### Elemental crystals: density of states near the Fermi level and volume per atom

The 6 elemental crystals in the table below are compared by their density of states near the Fermi level and volume per atom. Every entry is a calculated value, obtained with PBEsol+SOC as implemented in VASP.

```
crystal,structure,DOS within 0.2 eV of the Fermi level (states/eV per atom),volume per atom (Å³)
Sn,diamond,0.072,35.10
W,fcc,0.998,16.05
Ge,diamond,0.023,23.17
Al,fcc,0.407,16.14
Ti,hcp,1.071,16.69
Mg,bcc,0.424,22.41
```

As a rule, though not without exceptions, the volume per atom falls as the density of states near the Fermi level rises. One departure from the rule concerns Sn and Ge. Although Sn has the higher density of states near the Fermi level (0.072 states/eV per atom, compared with 0.023 states/eV per atom), its volume per atom of 35.10 Å³ is larger than the 23.17 Å³ of Ge. Of all the entries, Sn shows the largest volume per atom and W the smallest: 35.10 Å³ against 16.05 Å³.